Using SevenNet with SevenNet-l3i5+D3(BJ), the change in volume per atom and distance to the site's neighbours were calculated for 10 point defects in crystals that contain bismuth, and the table below gives the values.

| crystal | crystal structure | defect | change in volume (%) | mean distance to neighbours (Å) |
|---|---|---|---|---|
| BiSb3Se6 | R3m | 16.7% P | -2.906 | 2.714 |
| BiSb3Te5Se | R3m | P-doped, cell of 30 atoms | -2.219 | 2.661 |
| BiI | C2/m | Br-doped, cell of 24 atoms | -0.824 | 2.962 |
| BiSe | P-3m1 | 16.7% Pb | -0.690 | 3.074 |
| ZrCoBi | half-Heusler | Sn-doped, cell of 24 atoms | -0.322 | 2.643 |
| BaMg2Bi2 | P-3m1 | Sn-doped, cell of 30 atoms | -0.090 | 2.889 |
| Li3Bi | Fm-3m | Te-doped, cell of 32 atoms | 0.055 | 2.860 |
| Bi4Te3S3 | R3m | Cl-doped, cell of 30 atoms | 1.198 | 3.106 |
| Bi2SeO2 | I4/mmm | Te-doped, cell of 25 atoms | 1.451 | 3.560 |
| AlBiO3 | R3c | In-doped, cell of 40 atoms | 4.234 | 2.112 |

Among these crystals, the largest change in volume per atom belongs to In-doped AlBiO3 (4.234 %) and the smallest change in volume per atom to BiSb3Se6 with 16.7% P (-2.906 %). Here, distance to the site's neighbours and change in volume per atom vary without any clear connection between them.